### Calculated electron affinity and minimum direct gap: films that contain indium

In SIESTA, we ran optB88-vdW calculations on 11 films that contain indium. The table holds the resulting electron affinity and minimum direct gap. Before these calculations, the structures had been relaxed with another method, PBEsol.

\begin{tabular}{lrrrr}
\hline
crystal & crystal structure & film & electron affinity (eV) & minimum direct gap (eV) \\
\hline
Al2InB3N6(11-20) & – & 9 Å, In at the surface & 3.6 & 0.868 \\
GaIn4P5(100) & Imm2 & 8.2 Å & 4.0 & 1.305 \\
InBiS3(010) & P2\_1/m & 7.7 Å & 4.0 & 1.894 \\
GaIn3N4(010) & Cm & 3.4 Å & 4.1 & 1.575 \\
GaIn2P3(11-20) & P3m1 & 10.1 Å & 4.1 & 1.411 \\
AlGa3In2N6(10-10) & P31m & 14.8 Å & 4.2 & 1.328 \\
AlIn2Sb2N(11-20) & P3m1 & 8.3 Å & 4.5 & 0.344 \\
GaIn2As3(100) & I-4m2 & 6.3 Å & 4.6 & 0.792 \\
Ga2InAs3(11-20) & P3m1 & 6.2 Å & 4.7 & 0.738 \\
VInC2(10-10) & P6\_3mc & 5.9 Å & 4.7 & 0.537 \\
InAgO2(11-20) & R-3m & 6.6 Å & 4.8 & 0.606 \\
\hline
\end{tabular}

As a tendency, a crystal with a larger electron affinity has a smaller minimum direct gap. One exception is GaIn3N4(010), whose electron affinity of 4.1 eV is larger than the 3.6 eV of Al2InB3N6(11-20), whilst its minimum direct gap, 1.575 eV, is larger than 0.868 eV.